## Table of band gap and electron affinity: films that contain lanthanum

For this sheet I ran WC calculations in SIESTA on 8 films that contain lanthanum. The table gives the resulting band gap and electron affinity. The geometries come from a prior relaxation with PBE.

```
crystal            crystal structure                    film  band gap (eV)  electron affinity (eV)
LaSi(010)                       Pnma                   4.0 Å           0.22                   1.950
LaCuO2(10-10)                   R-3m                   6.7 Å           0.41                   3.590
La2YSc3In3N9(010)                  –  7 Å, La at the surface           1.10                   2.138
LaNbSi2O8(100)                 I-4m2                   3.5 Å           1.14                   5.493
La2LuYO6(11-20)                 P3m1                   7.6 Å           3.19                   0.774
LaYO3(11-20)                    P3m1                   7.6 Å           3.36                   0.664
LaAlO3(100)                   I4/mcm                  10.8 Å           3.68                   2.439
LaClO(100)                    P4/nmm                   4.1 Å           4.69                   2.310
```

In this table I find no clear relation between the electron affinity and the band gap.